Iridium-doped crystals: computed change in volume per atom, distance to the site's neighbours and maximum gap near the Fermi level

We calculate the change in volume per atom, distance to the site's neighbours and maximum gap near the Fermi level of 7 iridium-doped crystals with PBEsol, using the unnamed code, and collect the results in the table below.

```
crystal     crystal structure                      defect  change in volume (%)  mean distance to neighbours (Å)  max. gap near the Fermi level (eV)
Mg2Pd3O8               P6_3mc  Ir-doped, cell of 26 atoms                 0.701                           1.9957                               0.208
Zr3Ni3Sb4               I-43d  Ir-doped, cell of 40 atoms                 1.138                           2.7001                               0.387
NbCu3S4                 P-43m  Ir-doped, cell of 32 atoms                 0.354                           2.2484                               0.453
Zr2InPd2Sb              I-42d  Ir-doped, cell of 24 atoms                 0.170                           2.7190                               0.540
RuP4                      P-1  Ir-doped, cell of 30 atoms                 0.336                           2.3784                               0.953
KNbO3                     R3m  Ir-doped, cell of 45 atoms                -2.028                           1.9571                               1.194
Al2O3                    R-3c  Ir-doped, cell of 40 atoms                 1.875                           2.0331                               3.279
```

Ir-doped Zr2InPd2Sb gives the largest distance to the site's neighbours, 2.7190 Å. At the other end, Ir-doped KNbO3 gives 1.9571 Å. For these crystals, knowing the maximum gap near the Fermi level tells us little about the distance to the site's neighbours. For the 3 crystals that contain oxygen, the mean distance to the site's neighbours is 1.9953 Å, compared with 2.5115 Å for the rest.